# Point defects in crystals that contain oxygen: calculated maximum atomic spin moment and maximum gap near the Fermi level

The table lists the maximum atomic spin moment and maximum gap near the Fermi level of 7 point defects in crystals that contain oxygen. All values were calculated with SCAN in VASP. The geometry of each crystal was relaxed beforehand, using r2SCAN.

```json
[
  {"crystal": "ZrHfTi2O8", "crystal structure": "Pm", "defect": "P-doped, cell of 24 atoms", "max. spin moment of an atom (μB)": 0.4, "max. gap near the Fermi level (eV)": 1.284},
  {"crystal": "Cs3TaO8", "crystal structure": "I-42m", "defect": "Cl-doped, cell of 24 atoms", "max. spin moment of an atom (μB)": 0.5, "max. gap near the Fermi level (eV)": 1.848},
  {"crystal": "NaReO4", "crystal structure": "I4_1/a", "defect": "12.5% N", "max. spin moment of an atom (μB)": 0.5, "max. gap near the Fermi level (eV)": 2.008},
  {"crystal": "HfO2", "crystal structure": "Pca2_1", "defect": "Hf vacancy, cell of 23 atoms", "max. spin moment of an atom (μB)": 0.8, "max. gap near the Fermi level (eV)": 3.476},
  {"crystal": "Ca2PbO4", "crystal structure": "Pbam", "defect": "Pb vacancy, cell of 27 atoms", "max. spin moment of an atom (μB)": 0.7, "max. gap near the Fermi level (eV)": 0.763},
  {"crystal": "Sc2TaNbO8", "crystal structure": "Immm", "defect": "12.5% N", "max. spin moment of an atom (μB)": 0.6, "max. gap near the Fermi level (eV)": 0.512},
  {"crystal": "Ag2ReTcO8", "crystal structure": "I-4", "defect": "Ag vacancy (site 1 of 2), cell of 23 atoms", "max. spin moment of an atom (μB)": 0.2, "max. gap near the Fermi level (eV)": 2.015}
]
```

At the top of the range in maximum atomic spin moment stands the Hf vacancy in HfO2, with 0.8 μB. At the bottom stands the Ag vacancy in Ag2ReTcO8, with 0.2 μB. In this table, the maximum atomic spin moment and the maximum gap near the Fermi level show no clear relation.